Overview of bulk modulus and density for crystals of space group Pmm2

I've put the bulk modulus and density of 12 crystals of space group Pmm2 into the table below. The figures come from r2SCAN calculations run in the unnamed plane-wave code. I worked out the mean atomic mass from each formula, so it isn't a product of the calculations.

| crystal | bulk modulus (GPa) | density (g/cm³) | mean atomic mass (u) |
|---|---|---|---|
| TiAl3 | 108.71 | 3.352 | 32.2 |
| InAgTeSe | 46.03 | 5.758 | 107.3 |
| NbVN2 | 331.86 | 7.334 | 43.0 |
| TiWC2 | 283.55 | 10.004 | 63.9 |
| PtIrWMo | 328.36 | 18.501 | 166.8 |
| TaMoC2 | 330.64 | 11.454 | 75.2 |
| TaMoN2 | 359.42 | 12.131 | 76.2 |
| Si7Sn | 87.04 | 3.014 | 39.4 |
| VW2MoC4 | 359.85 | 11.543 | 70.3 |
| PtRuW2 | 322.10 | 18.431 | 166.0 |
| NbV5CoRh | 222.61 | 7.820 | 63.7 |
| KLaSn2O6 | 167.88 | 6.347 | 51.1 |

On the whole, crystals with a higher bulk modulus also have a higher density, though not without exceptions. The trend breaks down for NbVN2 and PtRuW2. Although NbVN2 has the higher bulk modulus of the two (331.86 GPa and 322.10 GPa), its density is lower than that of PtRuW2 (7.334 g/cm³ and 18.431 g/cm³). Of all the crystals here, VW2MoC4 has the highest bulk modulus (359.85 GPa) and InAgTeSe the lowest (46.03 GPa).

Calculations of this kind can't tell us whether all of these crystals can actually be made, and some of them exist only on paper.